# Calculated mean nearest-neighbour distance, elastic constant C11 and elastic constant C33 of crystals of space group R3m

The table gives the mean nearest-neighbour distance, elastic constant C11 and elastic constant C33 of 11 crystals of space group R3m, all of which I computed at the MACE-MPA-0 level using MACE 0.3.16.

| crystal | mean nearest-neighbour distance (Å) | C11 (GPa) | C33 (GPa) |
|---|---|---|---|
| Nb2Si3C5 | 1.960 | 296.2 | 385.7 |
| Fe4CoNi3 | 2.527 | 257.4 | 304.3 |
| Sc3PO7 | 1.805 | 137.2 | 188.9 |
| Cu3AgPd2Sn2 | 2.668 | 159.6 | 164.9 |
| Al2Ga2AsP3 | 2.389 | 152.1 | 158.2 |
| Si6SnC | 2.153 | 107.8 | 133.1 |
| Zn5TeSeS3 | 2.398 | 90.0 | 114.5 |
| GaInSbN | 2.199 | 79.6 | 103.0 |
| Zn3GaAu3Sb | 2.677 | 62.6 | 77.8 |
| Li4InAg2Bi | 2.845 | 71.8 | 75.8 |
| Ge2SnPb | 2.685 | 59.1 | 64.1 |

Li4InAg2Bi shows the largest mean nearest-neighbour distance in the table, 2.845 Å, while Sc3PO7 shows the smallest, 1.805 Å. Crystals with a larger mean nearest-neighbour distance tend to have a lower elastic constant C33. Compare Fe4CoNi3 and Si6SnC. The mean nearest-neighbour distance of Fe4CoNi3 is larger (2.527 Å against 2.153 Å), but its elastic constant C33 is higher (304.3 GPa against 133.1 GPa), contrary to the tendency.